The table lists the surface energy, work function and density of states near the Fermi level of 15 films with (100) faces, as calculated with PBEsol in VASP.

```
crystal       crystal structure    film  surface energy (J/m²)  work function (eV)  DOS within 0.2 eV of the Fermi level (states/eV per atom)
TiIrO4(100)                Cmmm   6.4 Å                  1.274               5.749                                                       0.50
CuPd3(100)               I4/mmm   7.6 Å                  1.893               5.104                                                       1.37
NbVSe4(100)                Cmmm   4.3 Å                  0.726               5.100                                                       1.00
VIr3(100)                I4/mmm   9.5 Å                  3.466               5.068                                                       1.05
CoNi6(100)                 C2/m   5.0 Å                  2.613               4.791                                                       1.52
VAl3(100)                I4/mmm   7.5 Å                  2.088               4.519                                                       0.67
W2MoSi6(100)               C2/m  11.7 Å                  2.763               4.507                                                       0.46
WSiGe(100)                 Ibam  12.0 Å                  2.258               4.496                                                       0.67
TaAl3(100)               I4/mmm   7.7 Å                  2.180               4.415                                                       0.51
GaSb(100)                 I-4m2  13.6 Å                  0.523               4.345                                                       0.44
CoAgSn2(100)             Pmn2_1   5.8 Å                  0.988               4.255                                                       0.85
TiMoSi2(100)               Imm2   6.2 Å                  2.226               3.834                                                       0.64
HfSi2(100)                 Fddd   3.8 Å                  2.073               3.753                                                       0.53
ZrHfCu(100)                I4mm   7.9 Å                  2.146               3.732                                                       1.02
NaYBi(100)               I4/mmm   9.6 Å                  0.647               3.325                                                       0.82
```

At the top of the range in surface energy stands VIr3(100) with 3.466 J/m². At the bottom stands GaSb(100) with 0.523 J/m². Across the table, the density of states near the Fermi level shows no clear dependence on the surface energy. Values of density of states near the Fermi level of 0.51 states/eV per atom for TaAl3(100) and 1.02 states/eV per atom for ZrHfCu(100) are found, despite nearly equal values of surface energy of 2.180 J/m² and 2.146 J/m².